# Results for crystals that contain gallium: longitudinal speed of sound and mean nearest-neighbour distance

We calculated the longitudinal speed of sound and mean nearest-neighbour distance of 11 crystals that contain gallium with MACE-MPA-0, using MACE, and collect the results here. Note that the mean atomic mass comes from the formula alone, not from the calculations.

```
crystal         structure  mean atomic mass (u)  longitudinal speed of sound (km/s)  mean nearest-neighbour distance (Å)
ScAl2GaN4              Pm                    28                                 8.2                                 1.93
Sc2GaInO6             R-3                    37                                 7.1                                 2.04
Ga2CuO4            spinel                    38                                 6.0                                 2.00
LaAlGa2O6              R3                    40                                 6.5                                 1.99
Mn6AlGaC2           Fm-3m                    45                                 6.7                                 2.09
La4AlGa3O12           R-3                    49                                 6.5                                 2.06
GaCuW2O8               P2                    52                                 5.2                                 1.92
GaIn2AsN2            Imm2                    67                                 4.7                                 2.13
GaIn2As2P            Imm2                    80                                 4.3                                 2.51
AlGaAu       half-Heusler                    98                                 3.8                                 2.65
GaInSb2              C222                   107                                 3.2                                 2.93
```

The longitudinal speed of sound and the mean atomic mass tend to move in opposite directions, so a higher longitudinal speed of sound usually comes with a lower mean atomic mass. Compare Mn6AlGaC2 and Ga2CuO4. The longitudinal speed of sound is higher for Mn6AlGaC2 (6.7 km/s against 6.0 km/s), but the mean atomic mass of Mn6AlGaC2 is higher (45 u against 38 u), contrary to the trend. The longitudinal speed of sound spans from 3.2 km/s for GaInSb2 to 8.2 km/s for ScAl2GaN4.